This table covers 9 films that contain tin. For each of them it gives the surface energy, ionisation energy, mean nearest-neighbour distance and band gap. The values come from r2SCAN+D3(BJ) calculations run in the unnamed code.

```
crystal	crystal structure	film	surface energy (J/m²)	ionisation energy (eV)	mean nearest-neighbour distance (Å)	band gap (eV)
Li2SnF6(10-10)	P-31m	8.7 Å	0.49	9.34	1.93	6.5
Sr2HfSnO6(100)	I4/m	8.5 Å	1.60	6.25	2.10	3.1
Sr2SnO4(110)	Cmce	5.2 Å	1.38	4.63	2.12	2.7
Mg2SnS3(10-10)	P-3m1	9.8 Å	0.87	4.30	2.48	1.3
SnO2(001)	rutile	9.7 Å	2.30	6.82	2.00	1.3
Ag2SnSeS2(100)	Cmc2_1	12.2 Å	0.33	5.60	2.43	1.2
Zn2GeSnAs4(100)	I-4	11.5 Å	1.05	5.21	2.44	0.6
SiGeSnN4(010)	P2_1/m	7.8 Å	2.19	5.87	1.77	0.5
BeSnP2(110)	I-42d	5.7 Å	1.21	5.50	2.22	0.4
```

Where the ionisation energy is higher, the mean nearest-neighbour distance is mostly smaller. SnO2(001) does not fit this pattern when set beside SiGeSnN4(010). Its ionisation energy is higher, 6.82 eV against 5.87 eV. Its mean nearest-neighbour distance is larger, 2.00 Å against 1.77 Å. The highest ionisation energy in the table belongs to Li2SnF6(10-10), with 9.34 eV. The lowest belongs to Mg2SnS3(10-10), with 4.30 eV.